Calculated Poisson's ratio and Debye temperature for crystals that contain zinc

The table below lists the Poisson's ratio and Debye temperature of 9 crystals that contain zinc, calculated with Stillinger-Weber in LAMMPS 22 Jul 2025.

```
crystal      structure  Poisson's ratio  elastic Debye temperature (K)
ZnCd3Se4            Cm             0.27                          263.0
Zn2CdHgTe4          Cm             0.33                          181.7
ZnTe               R3m             0.33                          206.5
ZnHg3Te2Se2         Cm             0.34                          166.2
ZnCdTe2             Cm             0.31                          198.1
Zn2CdHgS4         P3m1             0.32                          295.6
ZnCd2TeSeS        Pmm2             0.28                          259.6
Zn4Te3Se          P3m1             0.32                          239.5
Zn2Cd2Se3S        Fmm2             0.28                          283.6
```

The Debye temperature and the Poisson's ratio tend to run in opposite directions: where the Debye temperature is higher, the Poisson's ratio is usually lower. Compare Zn2CdHgS4 and ZnCd2TeSeS: the Debye temperature is 295.6 K for Zn2CdHgS4 and 259.6 K for ZnCd2TeSeS, so Zn2CdHgS4 has the higher Debye temperature. Its Poisson's ratio, however, is higher: 0.32 against 0.28.

The highest Debye temperature in the table belongs to Zn2CdHgS4, with 295.6 K. The lowest belongs to ZnHg3Te2Se2, with 166.2 K. Averaged over the 6 crystals that contain tellurium, the Debye temperature is 208.6 K, compared with 280.7 K for the remaining crystals. Whether every crystal in the list can be made is not decided by such calculations. Some of them are purely hypothetical.